# Computed band gap, electron affinity and surface energy of selected films with (010) faces

Using r2SCAN+rVV10 as implemented in the unnamed code, the band gap, electron affinity and surface energy of 14 films with (010) faces were calculated. The results are shown below.

```
crystal          crystal structure    film  band gap (eV)  electron affinity (eV)  surface energy (J/m²)
KCSN(010)                     Pbcm   9.9 Å            4.7                     1.5                  0.304
NbAlO4(010)                   Pbcn   5.6 Å            4.3                     3.4                  1.064
ScAl2InO6(010)              P2_1/c   5.1 Å            2.8                     3.6                  1.255
LiInSe2(010)                Pna2_1   4.3 Å            2.7                     3.7                  0.484
TaVO5(010)                  P2_1/m   5.6 Å            2.4                     4.8                  0.750
SiGeN2O(010)                    Cm   7.5 Å            2.1                     4.6                  2.243
NbVO5(010)                      Cm   5.5 Å            2.1                     4.8                  0.724
SrW2O6(010)                   C2/m  13.2 Å            1.7                     4.6                  1.203
ScIn2Cu3O6(010)               C2/m   9.8 Å            0.8                     3.5                  1.236
ZnSnAsP(010)                    Cc   8.1 Å            0.8                     4.5                  0.853
Mg2ZnHgO4(010)                Amm2  15.9 Å            0.7                     5.1                  0.896
HgP4(010)                   P2_1/c  10.4 Å            0.7                     4.4                  0.846
PbO2(010)                     Pbcn  14.8 Å            0.4                     7.2                  1.259
CoP2(010)                   P2_1/c  11.1 Å            0.2                     5.2                  2.058
```

Where the band gap is larger, the electron affinity is mostly smaller. TaVO5(010) goes against this trend. Its band gap is larger than that of ScIn2Cu3O6(010), 2.4 eV against 0.8 eV. Yet its electron affinity is larger, 4.8 eV against 3.5 eV. Likewise, NbVO5(010) has a larger band gap than HgP4(010) (2.1 eV and 0.7 eV), and yet the electron affinity of NbVO5(010), 4.8 eV, is larger than that of HgP4(010), 4.4 eV.